The table below holds 19 point defects in crystals that contain aluminium. Its columns give the maximum atomic spin moment and gap between filled and empty levels. The values come from calculations with HSE06 in VASP. Before these calculations, all structures had been relaxed with r2SCAN.

| crystal | crystal structure | defect | max. spin moment of an atom (μB) | gap between filled and empty levels (eV) |
|---|---|---|---|---|
| CaAl2O4 | P2_1/m | 3.12% P | 0.35 | 2.172 |
| LuAl3O6 | R3 | Lu vacancy, cell of 39 atoms | 0.63 | 1.413 |
| YAlO3 | Pnma | Sn-doped, cell of 40 atoms | 0.40 | 1.192 |
| ScAl2InO6 | R3 | Al vacancy (site 2 of 2), cell of 39 atoms | 0.57 | 1.103 |
| BaAl2O4 | P6_322 | P-doped, cell of 42 atoms | 0.34 | 1.089 |
| TiAl2O5 | Cmcm | Cd-doped, cell of 48 atoms | 0.23 | 1.063 |
| Al3Ga2In3N8 | Pm | 6.25% C | 0.33 | 1.039 |
| Al2CuAsSe2 | I-4m2 | Sb-doped, cell of 30 atoms | 0.33 | 0.698 |
| Al2InSb3 | I-4m2 | H interstitial, cell of 31 atoms | 0.23 | 0.690 |
| Al2O3 | R3m | Al vacancy (5-fold site), cell of 34 atoms | 0.62 | 0.647 |
| ScAl2GaN4 | Pm | Zn-doped, cell of 32 atoms | 0.22 | 0.586 |
| Zn3Al2S6 | R3 | 4.17% P | 0.21 | 0.472 |
| Al6P5N | P31m | Al vacancy (site 1 of 3), cell of 35 atoms | 0.32 | 0.308 |
| Mg2AlIN2 | I-4m2 | Li-doped, cell of 30 atoms | 0.16 | 0.211 |
| AlN | zinc blende | Zn-doped, cell of 54 atoms | 0.14 | 0.000 |
| AlIn4As5 | Cm | As vacancy (site 3 of 5), cell of 29 atoms | 0.07 | 0.000 |
| MgZnAl2Ga2O8 | Imm2 | Mg-on-Ga antisite, cell of 28 atoms | 0.21 | 0.000 |
| ScAlO3 | R3c | 25% Zr | 0.56 | 0.000 |
| InAlSb2 | R3m | Sb vacancy (next to 3 Al and 1 In), cell of 27 atoms | 0.07 | 0.000 |

For the Al vacancy in ScAl2InO6 and P-doped BaAl2O4, the gap between filled and empty levels nearly matches, at 1.103 eV and 1.089 eV. The maximum atomic spin moment clearly does not, at 0.57 μB and 0.34 μB. A larger gap between filled and empty levels usually means a larger maximum atomic spin moment in this table. The link is a tendency, not an exact one. An exception appears with Cd-doped TiAl2O5 and ScAlO3 with 25% Zr. Of the two, Cd-doped TiAl2O5 has the larger gap between filled and empty levels: 1.063 eV versus 0.000 eV. Its maximum atomic spin moment, however, is smaller: 0.23 μB versus 0.56 μB. We see the same break with P-doped BaAl2O4 and the Al vacancy in Al2O3. For P-doped BaAl2O4, the gap between filled and empty levels is 1.089 eV. For the Al vacancy in Al2O3, it is 0.647 eV. So P-doped BaAl2O4 has the larger gap between filled and empty levels of the two. Still, its maximum atomic spin moment is smaller: 0.34 μB for P-doped BaAl2O4 and 0.62 μB for the Al vacancy in Al2O3. Consider the 9 crystals that contain oxygen. Their maximum atomic spin moment averages 0.43 μB. For all other crystals, the average is 0.21 μB.